# Band gap and formation energy of crystals of space group Pnma

The table below lists the band gap and formation energy of 10 crystals of space group Pnma, all calculated with r2SCAN in the unnamed code.

```
crystal,band gap (eV),formation energy (eV/atom)
MgSiO3,6.88,-2.8677
IrGe,0.00,-0.3309
Na3PO4,4.51,-2.3550
LaLuO3,4.65,-3.7898
RbPbBr3,3.22,-1.5831
HfPtSi,0.00,-1.1635
TiNiSi,0.00,-0.8723
ZnSnO3,2.03,-1.7024
LuTa3O9,3.23,-3.2701
CuPS,0.00,-0.3106
```

- Splitting the table into the 5 crystals that contain oxygen and the rest gives mean values of band gap of 4.26 eV and 0.64 eV, respectively.
- Moving to entries with a higher formation energy, one usually finds that the band gap is smaller.
- This does not hold for MgSiO3 compared with LaLuO3. With a higher formation energy, −2.8677 eV/atom versus −3.7898 eV/atom, MgSiO3 nonetheless has a larger band gap, 6.88 eV versus 4.65 eV.